### Shear modulus and Poisson's ratio in crystals of space group R-3

I ran PET-OMat-S calculations in UPET for 12 crystals of space group R-3, and the table collects the resulting shear modulus and Poisson's ratio. Keep in mind that calculations of this sort leave open whether all of these crystals can be made, and some exist only on paper.

```
crystal     shear modulus (GPa)  Poisson's ratio
Pd4PtRuBi6                 24.5             0.38
Y3Ag4                      21.3             0.35
NiCu5Sn6                   31.1             0.33
La2ScFeO6                  55.5             0.32
Ca2LaFeO6                  47.1             0.30
AlRuBi2O6                  60.4             0.30
MnNiC2O6                   52.9             0.29
MgSnO3                     73.1             0.28
MgGeO3                     90.5             0.27
MgSiO3                    118.3             0.24
FeCo3Se8                   69.2             0.24
C                         471.6             0.04
```

The highest Poisson's ratio in the table belongs to Pd4PtRuBi6, at 0.38, and the lowest to C, at 0.04. As a rule of thumb, the shear modulus and the Poisson's ratio pull in opposite directions here: where the shear modulus is higher, the Poisson's ratio tends to be lower. The rule does not hold for La2ScFeO6 compared with Ca2LaFeO6. Its shear modulus is higher (55.5 GPa versus 47.1 GPa), but its Poisson's ratio is higher (0.32 versus 0.30). In the series MgSiO3 0.24, MgGeO3 0.27, MgSnO3 0.28, one element is replaced by its heavier neighbour in the same group each time, and the Poisson's ratio goes up each time.